### Single layers compared by in-plane Young's modulus and mean nearest-neighbour distance

The table below lists the in-plane Young's modulus and mean nearest-neighbour distance of 19 single layers, as calculated with PET-OMAD-S in UPET 0.3.1.

```
crystal    in-plane Young's modulus (N/m)  mean nearest-neighbour distance (Å)
PbCl2                               14.05                               2.8971
AlBN2                              143.74                               1.5353
WSe2                               116.90                               2.5232
SbAsTe2Se                           38.32                               2.8664
Ta2SiSe2                            69.09                               2.5493
WS2                                134.15                               2.3999
BiSbS3                              54.35                               2.7231
AlN                                104.93                               1.8014
Sc2GeTe4                            74.96                               2.8246
MoS2                               115.17                               2.3903
CuO                                149.81                               1.9208
BiSbTe3                             39.74                               3.0389
SnTeSe                              33.91                               2.7970
Zn2PBr                              53.03                               2.3488
Ga                                  31.74                               2.6558
NbSeS                               61.80                               2.5020
SnBiSbS4                            60.43                               2.7583
PbClF                               48.54                               2.6807
Zr3SeS5                             66.22                               2.5533
```

There is a tendency for in-plane Young's modulus and mean nearest-neighbour distance to run in opposite directions: a higher in-plane Young's modulus generally comes with a smaller mean nearest-neighbour distance. Not every pair fits, however. For Sc2GeTe4 and Zn2PBr the in-plane Young's modulus is 74.96 N/m and 53.03 N/m, and the mean nearest-neighbour distance is 2.8246 Å and 2.3488 Å, so the higher in-plane Young's modulus here goes with the larger mean nearest-neighbour distance. Looking down the column for in-plane Young's modulus, we find the highest value for CuO (149.81 N/m) and the lowest for PbCl2 (14.05 N/m).